## Calculated maximum zone-centre phonon frequency without LO shift and electron mean free path at 300 K of crystals of space group I4/mmm

The table below lists the maximum zone-centre phonon frequency without LO shift and electron mean free path at 300 K of 8 crystals of space group I4/mmm, calculated with PBEsol in the unnamed code.

\begin{tabular}{lrr}
\hline
crystal & max. phonon at Γ, no LO shift (cm⁻¹) & electron mean free path at 300 K (nm) \\
\hline
Ag3Pt & 189.8 & 46.80 \\
ZrH2 & 1304.0 & 16.54 \\
HfCu2Si2 & 541.4 & 10.81 \\
YAg2B2C & 1447.2 & 8.45 \\
Ti2Cu & 295.3 & 6.79 \\
ZrHf3N4 & 525.2 & 6.07 \\
Ti2GaCu & 291.4 & 3.77 \\
TaNb7 & 219.1 & 2.51 \\
\hline
\end{tabular}

No clear trend connects the maximum zone-centre phonon frequency without LO shift with the electron mean free path at 300 K among these crystals. Of all entries, Ag3Pt shows the longest electron mean free path at 300 K and TaNb7 the shortest, with values of 46.80 nm and 2.51 nm.